This table gives the work function and maximum atomic spin moment of 11 films with (100) faces. The values are results of calculations with WC in SIESTA. The structures used here come from an earlier relaxation with PBEsol.

| crystal | crystal structure | film | work function (eV) | max. spin moment of an atom (μB) |
|---|---|---|---|---|
| Co2C(100) | Pnnm | 6.5 Å | 4.5 | 0.882 |
| V5S2O8(100) | – | 11 Å, S at the surface | 5.8 | 1.263 |
| HfVO4(100) | P-42_1m | 7.0 Å | 4.7 | 1.583 |
| CoCu4(100) | C2/m | 11.0 Å | 4.7 | 1.589 |
| Fe3NiP2(100) | Pmn2_1 | 5.3 Å | 4.5 | 2.308 |
| RbZrFeAs2(100) | I-4m2 | 8.4 Å | 3.1 | 2.640 |
| FeCoNi(100) | I4mm | 4.9 Å | 4.1 | 2.914 |
| FeCo2Ni(100) | I-4m2 | 5.2 Å | 4.4 | 2.942 |
| LaMnRuSi2(100) | I-4m2 | 6.1 Å | 3.5 | 3.212 |
| KMnCuS2(100) | I-4m2 | 5.8 Å | 3.6 | 3.997 |
| MnGaNi2(100) | I4/mmm | 7.5 Å | 4.3 | 4.112 |

The maximum atomic spin moment reaches its maximum for MnGaNi2(100) and its minimum for Co2C(100). The two values are 4.112 μB and 0.882 μB. An inverse trend is visible. Crystals with a larger work function mostly show a smaller maximum atomic spin moment. Not every pair follows this. MnGaNi2(100) has a work function of 4.3 eV, and RbZrFeAs2(100) one of 3.1 eV. The maximum atomic spin moment of MnGaNi2(100) is larger, however, at 4.112 μB compared with 2.640 μB. Another exception appears when HfVO4(100) is compared with Co2C(100). HfVO4(100) has a larger work function (4.7 eV against 4.5 eV). Its maximum atomic spin moment is still larger (1.583 μB against 0.882 μB). The mean maximum atomic spin moment is 3.774 μB among the 3 crystals that contain manganese. It is 2.015 μB among all other entries.